# Computed mean nearest-neighbour distance and surface energy for films that contain zirconium

For 9 films that contain zirconium, we calculated the mean nearest-neighbour distance and surface energy with MACE-MPA-0 in MACE, and the results are collected in the table below.

\begin{tabular}{lrrrr}
\hline
crystal & crystal structure & film & mean nearest-neighbour distance (Å) & surface energy (J/m²) \\
\hline
ZrWC2(11-20) & P-6m2 & 6.1 Å & 2.10 & 2.5 \\
ZrNbN2(11-20) & P-6m2 & 4.6 Å & 2.11 & 2.2 \\
ZrHfNbN3(11-20) & P3m1 & 9.6 Å & 2.16 & 2.2 \\
ZrNbCN(11-20) & R3m & 4.8 Å & 2.19 & 2.7 \\
ZrTiC2(010) & Pmmn & 6.8 Å & 2.21 & 2.1 \\
CaZrCo4Si4(010) & C2/m & 3.8 Å & 2.32 & 1.9 \\
ZrHfCo4Si4(010) & C2/m & 7.4 Å & 2.33 & 2.4 \\
ZrHfSe4(11-20) & R-3m & 5.0 Å & 2.63 & 0.0 \\
ZrWTe8(110) & P422 & 18.3 Å & 2.85 & 0.1 \\
\hline
\end{tabular}

Crystals with a higher surface energy tend to have a smaller mean nearest-neighbour distance. For ZrNbCN(11-20) and ZrNbN2(11-20), the trend does not hold: the surface energy is 2.7 J/m² for ZrNbCN(11-20) and 2.2 J/m² for ZrNbN2(11-20), whereas the mean nearest-neighbour distance is 2.19 Å and 2.11 Å, respectively, so the mean nearest-neighbour distance of ZrNbCN(11-20) is larger. At 2.7 J/m², the surface energy of ZrNbCN(11-20) is the highest in the table. That of ZrHfSe4(11-20), 0.0 J/m², is the lowest.